Calculated mean nearest-neighbour distance, work function and surface energy for films with (11-20) faces

I calculated the mean nearest-neighbour distance, work function and surface energy of 6 films with (11-20) faces with r2SCAN+D3(BJ)-ATM, using the unnamed code, and the table lists the results.

| crystal | crystal structure | film | mean nearest-neighbour distance (Å) | work function (eV) | surface energy (J/m²) |
|---|---|---|---|---|---|
| Bi(11-20) | R-3m | 13.8 Å | 3.02 | 4.1 | 0.6 |
| ThLuAl6(11-20) | P-6m2 | 12.6 Å | 2.79 | 3.8 | 1.6 |
| VGe2(11-20) | P6_222 | 6.3 Å | 2.52 | 4.2 | 1.6 |
| Zr2AuIrSn2(11-20) | R3m | 11.3 Å | 2.69 | 4.3 | 2.0 |
| BP(11-20) | R-3m | 4.8 Å | 1.79 | 5.6 | 2.4 |
| Ti2CN(11-20) | R-3m | 6.0 Å | 2.00 | 3.6 | 3.7 |

I find the largest mean nearest-neighbour distance for Bi(11-20) and the smallest for BP(11-20), at 3.02 Å and 1.79 Å respectively. I see a general tendency for the surface energy to be lower in crystals whose mean nearest-neighbour distance is larger. The tendency does not hold for Zr2AuIrSn2(11-20) and VGe2(11-20): with 2.69 Å the mean nearest-neighbour distance of Zr2AuIrSn2(11-20) is larger than the 2.52 Å of VGe2(11-20), while the surface energy of Zr2AuIrSn2(11-20), 2.0 J/m², is higher than that of VGe2(11-20), 1.6 J/m².